### A look at minimum direct gaps in crystals of space group P4/mmm

What follows are the calculated minimum direct gaps of 13 crystals of space group P4/mmm. The method was LDA, and the program was CP2K. A separate method, r2SCAN, was used to relax the structures first. The mean atomic mass needs no simulation. Each formula determines it.

```
crystal	mean atomic mass (u)	minimum direct gap (eV)
RbKIBr	82.8	3.73
Cs2NaLaCl6	64.0	3.53
LaYAl2O6	37.8	3.36
La2YAl3O9	39.4	3.35
LaYIn2O6	55.3	2.60
La2YSc3O9	43.0	2.48
LaYSc2O6	41.4	2.44
NaLaTi2O6	35.4	2.07
KLaSn2O6	51.1	1.62
ZrTi2Pb3O9	63.5	1.56
ScAl2InN4	33.7	0.90
ScAlN2	25.0	0.57
YScAl2N4	30.5	0.32
```

The minimum direct gap is largest for RbKIBr (3.73 eV) and smallest for YScAl2N4 (0.32 eV). Crystals with a larger minimum direct gap tend to have a higher mean atomic mass as well. Compare LaYAl2O6 with ZrTi2Pb3O9. The minimum direct gap is 3.36 eV for LaYAl2O6 and 1.56 eV for ZrTi2Pb3O9. The mean atomic mass is 37.8 u for LaYAl2O6 and 63.5 u for ZrTi2Pb3O9. So LaYAl2O6 has the larger minimum direct gap but the lower mean atomic mass.